Calculated elastic constant C12 and elastic constant C11 of crystals of space group P6_3mc

Below are 8 crystals of space group P6_3mc with their elastic constant C12 and elastic constant C11. All values come from PET-OMat-S calculations run in UPET.

| crystal | C12 (GPa) | C11 (GPa) |
|---|---|---|
| VAlC2 | 160 | 274.0 |
| TaNbCN | 148 | 503.4 |
| ScAuC | 147 | 145.8 |
| TaCrAlC | 85 | 297.2 |
| HfFe4W | 84 | 229.4 |
| In5C3N | 77 | 171.6 |
| Zn2CdSe3 | 37 | 77.4 |
| GePb2C | 36 | 59.4 |

Sorting by elastic constant C12 roughly sorts by elastic constant C11 too: a higher elastic constant C12 mostly goes with a higher elastic constant C11. An exception appears with ScAuC, whose elastic constant C12 of 147 GPa exceeds that of HfFe4W (84 GPa). Its elastic constant C11, 145.8 GPa, is nevertheless lower than that of HfFe4W, 229.4 GPa.